### Table of effective electron mass and band gap for crystals that contain scandium

The table lists the calculated effective electron mass and band gap of 9 crystals that contain scandium, obtained with PBE in VASP 6.6.1.

```
crystal	structure	electron mass (mₑ)	band gap (eV)
YScSiGeO7	P1	0.54	4.513
Sc2Ge2O7	C2/c	0.59	4.163
La2LuScO6	P3m1	1.32	3.504
ScIn3O6	Cm	0.25	1.570
Sc3Al3Ga2N8	Cm	0.72	1.526
YSc2In2N5	Cmcm	0.15	0.820
YSc3InN5	R3m	0.36	0.524
ScGa2In3N6	P3m1	0.09	0.442
Sc2TiPbO6	P4/mmm	1.40	0.300
```

The band gap of these crystals shows no clear dependence on their effective electron mass.